For 7 crystals that contain oxygen I ran MACE-MPA-0 calculations in MACE. The table gives the resulting volume per atom and density. The mean atomic mass column comes straight from the formula.

| crystal | mean atomic mass (u) | volume per atom (Å³) | density (g/cm³) |
|---|---|---|---|
| CO2 (P4_12_12) | 15 | 8.04 | 3.0 |
| HfNbIr2O8 (C2/m) | 65 | 11.88 | 9.1 |
| KScTi2O6 (Pmm2) | 28 | 13.04 | 3.5 |
| Si2GeO6 (C222) | 25 | 14.83 | 2.8 |
| CdSn5O6 (Cm) | 67 | 18.93 | 5.9 |
| Ta3NbO10 (P4mm) | 57 | 19.14 | 4.9 |
| Sn5Se4O (I4/mmm) | 93 | 25.86 | 5.9 |

Crystals with a higher mean atomic mass mostly have a larger volume per atom too. One exception: HfNbIr2O8 has a higher mean atomic mass than Si2GeO6, 65 u against 25 u, but its volume per atom is smaller, 11.88 Å³ against 14.83 Å³. Of all entries, Sn5Se4O has the largest volume per atom (25.86 Å³) and CO2 the smallest (8.04 Å³).